Exercise: band gap, ionisation energy and electron affinity of films with (001) faces

The band gap, ionisation energy and electron affinity of 8 films with (001) faces are given below. These values come from calculations with LAK in VASP. Before these calculations, all structures had been relaxed with PBEsol.

```
crystal,crystal structure,film,band gap (eV),ionisation energy (eV),electron affinity (eV)
RbCl(001),rock salt,19.6 Å,5.4,6.5,1.0
LiI(001),rock salt,14.8 Å,5.2,6.3,1.1
NaMgAs(001),P4/nmm,14.2 Å,1.7,3.2,1.5
CsSbO2(001),C2/c,9.4 Å,2.8,4.6,1.8
ZrO2(001),P4_2/mnm,8.1 Å,3.6,5.5,1.9
HfO2(001),P2_1/c,5.2 Å,4.8,7.6,2.8
PbS(001),rock salt,14.7 Å,1.3,4.4,3.1
SnS2(001),Fd-3m,10.3 Å,1.4,6.3,4.9
```

Of all the crystals, SnS2(001) has the largest electron affinity, with 4.9 eV. At the other end stands RbCl(001), with 1.0 eV. A tendency appears when we sort by the band gap. As the band gap becomes larger, the electron affinity mostly becomes smaller. An example against the trend is HfO2(001) compared with NaMgAs(001). With 4.8 eV against 1.7 eV, HfO2(001) has the larger band gap. Its electron affinity, however, is larger: 2.8 eV against 1.5 eV.